**Point defects in crystals that contain tin: distance to the site's neighbours and change in volume per atom**

We collect here the distance to the site's neighbours and change in volume per atom of 11 point defects in crystals that contain tin. r2SCAN+rVV10 calculations in the unnamed plane-wave code provide every value.

```
crystal      crystal structure                      defect  mean distance to neighbours (Å)  change in volume (%)
SnSb4Te7                 P-3m1  Pb-doped, cell of 36 atoms                           3.2090                  0.01
Si5Ge7Sn2                  R3m  Al-doped, cell of 42 atoms                           2.4646                  0.29
Ca2SnO4                   Pbam  Pb-doped, cell of 28 atoms                           2.1950                  1.44
Sn2Pb4Te5Se               P3m1  Au-doped, cell of 36 atoms                           3.0870                 -1.06
Sn2AsPCl2                   Pm                       25% S                           2.5603                  0.48
SnO                     P4/nmm   C-doped, cell of 32 atoms                           2.1631                 -1.14
TiSnSe2S2                 P3m1  Sb-doped, cell of 24 atoms                           2.6412                  3.04
CuSn                 NiAs type  Au-doped, cell of 32 atoms                           2.7366                  1.52
Ge7SnSe8                    Cm  Cl-doped, cell of 32 atoms                           2.8571                 -0.98
Si2Sn                     P3m1  Mg-doped, cell of 48 atoms                           2.6025                  0.97
BaSnO3        cubic perovskite  Ge-doped, cell of 40 atoms                           1.9562                 -1.90
```

Of all entries, Sb-doped TiSnSe2S2 shows the largest change in volume per atom (3.04 %), while Ge-doped BaSnO3 shows the smallest (-1.90 %). The change in volume per atom and the distance to the site's neighbours show no clear relation in this table.